**Computed degree of spin polarisation near the Fermi level, lattice parameter a, density and net spin moment per atom: crystals of space group I-4m2 that contain oxygen**

Below are degree of spin polarisation near the Fermi level, lattice parameter a, density and net spin moment per atom of 8 crystals of space group I-4m2 that contain oxygen. All values were calculated with PBEsol in VASP.

| crystal | degree of spin polarisation (%) | a (Å) | density (g/cm³) | net moment per atom (μB) |
|---|---|---|---|---|
| Li2MnCoO4 | 4.18 | 3.9701 | 4.928 | 0.5 |
| ErVO4 | 96.63 | 3.8711 | 5.996 | 0.5 |
| ErNbO4 | 100.00 | 3.9934 | 6.236 | 0.5 |
| ErTaO4 | 100.00 | 3.9869 | 7.891 | 0.5 |
| NbCrO4 | 70.09 | 3.8732 | 4.894 | 0.5 |
| Li2FeCuO4 | 27.40 | 4.0299 | 4.870 | 0.5 |
| Li2FeNiO4 | 48.44 | 4.0058 | 4.903 | 0.4 |
| TiTaO4 | 78.04 | 3.9139 | 6.631 | 0.1 |

With almost equal density (4.928 g/cm³ and 4.894 g/cm³), Li2MnCoO4 and NbCrO4 still differ in degree of spin polarisation near the Fermi level, at 4.18 % and 70.09 %. A higher degree of spin polarisation near the Fermi level is mostly found in crystals whose density is higher. Li2MnCoO4 does not fit this trend. Its density is higher than that of NbCrO4 (4.928 g/cm³ against 4.894 g/cm³), yet its degree of spin polarisation near the Fermi level is lower (4.18 % against 70.09 %). Averaged over the 3 crystals that contain lithium, the degree of spin polarisation near the Fermi level is 26.67 %. The remaining crystals average 88.95 %.